**Computed band gap and volume per atom of crystals of space group I4/mcm**

I calculated band gap and volume per atom for 6 crystals of space group I4/mcm with PBEsol, using CP2K 2026.2. The results are collected in the table below. Unlike the other values, the mean atomic mass follows from the formula alone. Band gaps calculated with PBEsol are usually smaller than measured ones.

| crystal | mean atomic mass (u) | band gap (eV) | volume per atom (Å³) |
|---|---|---|---|
| KClF4 | 25.09 | 3.3 | 17.03 |
| KBrF4 | 32.50 | 3.0 | 17.96 |
| KIF4 | 40.33 | 2.6 | 19.53 |
| GaInO3 | 46.51 | 0.4 | 10.99 |
| GaInS3 | 56.14 | 0.0 | 19.91 |
| TlS | 118.22 | 0.2 | 25.53 |

- In most cases I see a larger volume per atom go along with a higher mean atomic mass.
- This does not hold for GaInO3 and KBrF4. Although GaInO3 has the higher mean atomic mass (46.51 u against 32.50 u), its volume per atom of 10.99 Å³ is smaller than that of KBrF4, 17.96 Å³.
- Down the group, the volume per atom grows from one member to the next: KClF4 17.03 Å³, KBrF4 17.96 Å³, KIF4 19.53 Å³.
- Of all the crystals, TlS has the largest volume per atom, at 25.53 Å³, and GaInO3 has the smallest, at 10.99 Å³.